Calculated with PBEsol in VASP 6.6.1, the c-axis Drude plasma energy, basal-plane product of resistivity and mean free path and elastic constant C44 of 12 crystals that contain lanthanum are collected in the table below.

```
crystal	structure	c-axis Drude plasma energy (eV)	basal-plane product of resistivity and mean free path (×10⁻¹⁶ Ω m²)	C44 (GPa)
LaCu2	P6/mmm	4.303	9.53	24.21
LaNi2B2C	I4/mmm	3.962	9.83	55.82
LaSi2	I4_1/amd	5.295	12.34	45.75
LaRuC	P4/nmm	3.609	12.96	14.80
LaGa3Pt	I4mm	4.123	13.75	43.14
LaZnSi	P6_3/mmc	2.865	14.21	63.97
LaFe2P2	I4/mmm	4.914	14.46	93.94
LaGa2	P6/mmm	3.375	15.47	60.19
LaCo2Si2	I4/mmm	5.161	17.47	108.92
LaIrSi3	I4mm	3.859	18.90	75.10
LaRu2Si2	I4/mmm	5.697	23.34	75.37
LaRu2As2	I4/mmm	5.240	31.47	64.03
```

- The highest elastic constant C44 in the table belongs to LaCo2Si2 (108.92 GPa), the lowest to LaRuC (14.80 GPa).
- Crystals with a larger basal-plane product of resistivity and mean free path mostly have a higher elastic constant C44 as well.
- An exception is LaRu2As2 against LaFe2P2: LaRu2As2 has the larger basal-plane product of resistivity and mean free path of the two (31.47 ×10⁻¹⁶ Ω m² against 14.46 ×10⁻¹⁶ Ω m²), yet its elastic constant C44 of 64.03 GPa is lower than that of LaFe2P2 (93.94 GPa).